Using SIESTA with AM05, formation energy, volume per atom and band gap were calculated for 16 crystals that contain sodium. The table gives the results. The column for mean atomic mass is taken from the formula of each crystal.

| crystal | structure | formation energy (eV/atom) | volume per atom (Å³) | mean atomic mass (u) | band gap (eV) |
|---|---|---|---|---|---|
| NaO | P-62m | −1.1146 | 12.739 | 19.5 | 1.8 |
| KNaTiO3 | C2/c | −2.5338 | 14.515 | 26.3 | 3.7 |
| Na2Mg3P2S | P4/mmm | −0.5425 | 19.171 | 26.6 | 0.0 |
| NaS | P-62m | −0.8634 | 22.956 | 27.5 | 0.8 |
| NaLiNb2O6 | R3 | −2.5479 | 11.496 | 31.2 | 3.0 |
| Na3SbS4 | I-43m | −0.7699 | 23.352 | 39.9 | 1.7 |
| NaLaZr2O6 | Fm-3m | −3.1270 | 13.907 | 44.0 | 2.5 |
| Na2LiOs2O6 | R-3 | −1.3350 | 10.939 | 48.1 | 0.0 |
| NaLiTaNbS6 | R3 | −1.0935 | 20.968 | 49.6 | 1.2 |
| NaZr2BiO6 | Fm-3m | −2.4666 | 13.915 | 51.0 | 0.8 |
| NaBr | rock salt | −1.6828 | 27.339 | 51.4 | 4.2 |
| NaAg | CsCl type | 0.1421 | 21.825 | 65.4 | 0.0 |
| NaCd | CsCl type | 0.0184 | 24.951 | 67.7 | 0.0 |
| NaIn3 | Cu3Au type | −0.0917 | 25.108 | 91.9 | 0.0 |
| NaSc2HgTe4 | P4/mmm | −0.8297 | 26.954 | 103.0 | 0.0 |
| NaLiBi2Te4 | I-4m2 | −0.4854 | 30.990 | 119.8 | 0.3 |

Between Na2LiOs2O6 (10.939 Å³) and NaLiBi2Te4 (30.990 Å³) lies the whole spread of volume per atom in this table. In general, mean atomic mass and volume per atom go up together here, with a few departures. Not every pair fits. Na2LiOs2O6 has 48.1 u for the mean atomic mass and KNaTiO3 has 26.3 u, but the volume per atom of Na2LiOs2O6 (10.939 Å³) is smaller than that of KNaTiO3 (14.515 Å³). NaZr2BiO6 is a further exception: its mean atomic mass of 51.0 u is higher than the 27.5 u of NaS, yet its volume per atom, 13.915 Å³, is smaller than that of NaS (22.956 Å³).

With AM05, calculated band gaps usually come out smaller than measured values.